For this part of the report we calculated the maximum atomic spin moment and minimum direct gap of 6 crystals that contain oxygen using PBEsol in VASP, and the results are collected in the table. All crystal structures come from an earlier relaxation with PBE. Only the mean atomic mass is not a calculated result here. It follows from the formula alone.

```
crystal     structure  max. spin moment of an atom (μB)  mean atomic mass (u)  minimum direct gap (eV)
Na3LiFe4O8         P1                              3.51                  26.7                      1.4
MnGa2O4        spinel                              4.36                  36.9                      0.8
MnO         NiAs type                              4.19                  35.5                      0.8
MnRh2O4        spinel                              4.19                  46.4                      0.6
TiVO3             R-3                              1.82                  29.4                      0.5
CrFeO3            R32                              3.63                  31.2                      0.4
```

The maximum atomic spin moment ranges from 1.82 μB for TiVO3 up to 4.36 μB for MnGa2O4. When we compare the maximum atomic spin moment with the mean atomic mass, we see that a larger maximum atomic spin moment usually comes with a higher mean atomic mass. Na3LiFe4O8 and TiVO3 depart from this pattern. The maximum atomic spin moment is larger for Na3LiFe4O8 (3.51 μB) than for TiVO3 (1.82 μB), yet the mean atomic mass of Na3LiFe4O8, at 26.7 u, is lower than the 29.4 u found for TiVO3. We split the table into the 3 crystals that contain manganese and the others. The mean maximum atomic spin moment is 4.25 μB for the first group and 2.99 μB for the second.